Calculations with PBE in GPAW give the minimum optical phonon frequency, lattice parameter c and density of states near the Fermi level of 6 crystals of space group I422, collected in the table below.

| crystal | min. optical phonon at Γ (cm⁻¹) | c (Å) | DOS within 0.2 eV of the Fermi level (states/eV per atom) |
|---|---|---|---|
| ZnAl4Pd | 98.2 | 5.021 | 0.365 |
| Al4CuRh | 133.9 | 5.058 | 0.402 |
| Al4CuIr | 123.9 | 5.010 | 0.384 |
| In4CuAg | 56.2 | 5.566 | 0.412 |
| Al4CuRu | 140.4 | 5.171 | 0.512 |
| LiIn4Cu | 57.4 | 5.609 | 0.417 |

Where the density of states near the Fermi level is higher, the lattice parameter c is mostly larger too. The tendency has exceptions, among them Al4CuIr and ZnAl4Pd. Although the density of states near the Fermi level of Al4CuIr is higher, at 0.384 states/eV per atom against 0.365 states/eV per atom, its lattice parameter c is smaller: 5.010 Å against 5.021 Å. Al4CuRu tops the list for density of states near the Fermi level with 0.512 states/eV per atom, while ZnAl4Pd comes last with 0.365 states/eV per atom.